The table below contains 9 crystals that contain barium. For each of them it gives the density and formation energy, which were calculated with PBE using VASP.

| crystal | structure | density (g/cm³) | formation energy (eV/atom) |
|---|---|---|---|
| Ba2Sr2ZrHf3O12 | P-1 | 7.306 | -3.375 |
| BaCaZr2O6 | I-42m | 5.307 | -3.264 |
| Ba3HfTi2O9 | P4/mmm | 6.746 | -3.207 |
| CsBa2AsCl2 | P-6m2 | 3.862 | -1.715 |
| BaPtO2 | R-3m | 6.275 | -1.388 |
| Ba3CdP2O | P4/mmm | 4.355 | -1.241 |
| BaCd2As2 | P-3m1 | 5.977 | -0.652 |
| Ba2Sn | Pnma | 4.833 | -0.606 |
| BaVBi2 | I4/mmm | 7.718 | -0.253 |

Of all crystals in the table, BaVBi2 has the highest density (7.718 g/cm³) and CsBa2AsCl2 the lowest (3.862 g/cm³). Comparing the density with the formation energy across the table, no clear pattern appears.